We collect here the net spin moment per atom, density of states near the Fermi level and degree of spin polarisation near the Fermi level of 7 crystals that contain arsenic. Each value was computed with r2SCAN using VASP 6.6.1. All calculations start from structures that had been relaxed with PBEsol.

```
crystal	structure	net moment per atom (μB)	DOS within 0.2 eV of the Fermi level (states/eV per atom)	degree of spin polarisation (%)
ScV3As5	P-62m	0.39	0.64	29.83
CoRhAs	P-62m	0.45	0.60	50.22
VCoAs2	Pmn2_1	0.52	0.15	8.67
V2In3As3	R32	0.56	0.40	27.48
SrLiMnAs2	I-4m2	0.80	0.18	93.20
SrMnAgAs2	I-4m2	0.80	0.24	76.15
GdYAs2	R-3m	1.75	0.08	27.81
```

GdYAs2 shows the largest net spin moment per atom in the table, with 1.75 μB. ScV3As5 lies at the other end, with 0.39 μB. The data show a tendency for the density of states near the Fermi level and the net spin moment per atom to move in opposite directions. A crystal with a higher density of states near the Fermi level mostly has a smaller net spin moment per atom. A counterexample is found in SrMnAgAs2 and VCoAs2. With 0.24 states/eV per atom against 0.15 states/eV per atom, SrMnAgAs2 has the higher density of states near the Fermi level. With 0.80 μB against 0.52 μB, its net spin moment per atom is still larger than that of VCoAs2. A mean net spin moment per atom of 0.49 μB is found for the 3 crystals that contain vanadium. The other crystals give a mean of 0.95 μB.